## Calculated effective electron mass and band gap: crystals that contain silicon

In VASP, we ran r2SCAN calculations on 6 crystals that contain silicon. The table holds the resulting effective electron mass and band gap. Note the two steps: the structures were relaxed with PBE, and the properties were calculated afterwards with a different method. Keep in mind that the mean atomic mass is given by the formula. It is not an output of the calculations.

\begin{tabular}{lrrrr}
\hline
crystal & structure & mean atomic mass (u) & electron mass (mₑ) & band gap (eV) \\
\hline
Si5SnC6 & P3m1 & 28 & 0.302 & 0.6 \\
SiPb2O4 & I4/mmm & 72 & 0.340 & 1.7 \\
SiGeN2O & Cc & 29 & 0.415 & 4.2 \\
Na2Si2O5 & Ccc2 & 20 & 0.511 & 4.9 \\
SnSiO4 & P2 & 35 & 0.527 & 3.2 \\
Li2Si2O5 & Ccc2 & 17 & 0.553 & 5.8 \\
\hline
\end{tabular}

On the whole, the effective electron mass rises with the band gap: where the band gap is larger, the effective electron mass is mostly larger too. SiGeN2O and SnSiO4 go against this tendency. The band gap is 4.2 eV for SiGeN2O and 3.2 eV for SnSiO4, so it is larger for SiGeN2O, but the effective electron mass of SiGeN2O is smaller: 0.415 mₑ compared with 0.527 mₑ.